MACE 0.3.16 was used with MACE-MPA-0 to calculate elastic constant C11 and bulk modulus. The calculations cover 13 crystals of space group P4/mmm that contain nitrogen. The table below gives the results.

| crystal | C11 (GPa) | bulk modulus (GPa) |
|---|---|---|
| Li5TiAs2N | 69.2 | 48 |
| Mg6Zn2BN | 114.4 | 55 |
| Li5MoAs2N | 85.7 | 61 |
| La2PN | 158.5 | 86 |
| DyYN2 | 320.5 | 160 |
| HfGeN2 | 326.9 | 163 |
| YAlN2 | 343.3 | 169 |
| InAlN2 | 395.7 | 217 |
| ScBN2 | 446.8 | 224 |
| TiAlN2 | 458.4 | 236 |
| ZrTi2MoN4 | 420.4 | 244 |
| ZrHf3N4 | 432.9 | 274 |
| Hf5WN6 | 480.5 | 302 |

Of all crystals in the table, Hf5WN6 has the highest bulk modulus, with 302 GPa. Li5TiAs2N has the lowest, with 48 GPa. The bulk modulus and the elastic constant C11 mostly rise together. Where the bulk modulus is higher, the elastic constant C11 is usually higher too.

The tendency does not hold for every pair. For ZrTi2MoN4, the bulk modulus is higher than for ScBN2 (244 GPa and 224 GPa), but the elastic constant C11 is lower (420.4 GPa and 446.8 GPa). A further exception concerns ZrHf3N4 and TiAlN2. Of the two, ZrHf3N4 has the higher bulk modulus: 274 GPa compared with 236 GPa. Yet the elastic constant C11 of ZrHf3N4 is lower than that of TiAlN2: 432.9 GPa compared with 458.4 GPa. The mean bulk modulus is 246 GPa for the 3 crystals that contain hafnium and 150 GPa for all others.